# Debye temperature, volume per atom and Young's modulus across crystals that contain titanium

This table covers 6 crystals that contain titanium. Their Debye temperature, volume per atom and Young's modulus were calculated in LAMMPS 22 Jul 2025 at the MEAM level.

| crystal | elastic Debye temperature (K) | volume per atom (Å³) | Young's modulus (GPa) |
|---|---|---|---|
| TiCo (CsCl type) | 561.3 | 12.47 | 274 |
| Ti5Co11 (P4mm) | 434.6 | 11.96 | 182 |
| Ti3Ni5 (Amm2) | 409.8 | 12.83 | 154 |
| TiAl4Ni (Amm2) | 474.1 | 15.01 | 129 |
| Ti7V (P-6m2) | 389.4 | 17.08 | 113 |
| TiV (R-3m) | 296.5 | 16.39 | 70 |

On the whole, entries whose volume per atom is larger show a lower Young's modulus. Compare TiCo and Ti5Co11: TiCo has the larger volume per atom, 12.47 Å³ against 11.96 Å³, yet its Young's modulus of 274 GPa is higher than the 182 GPa found for Ti5Co11. Of all entries, TiCo has the highest Young's modulus, at 274 GPa, and TiV the lowest, at 70 GPa.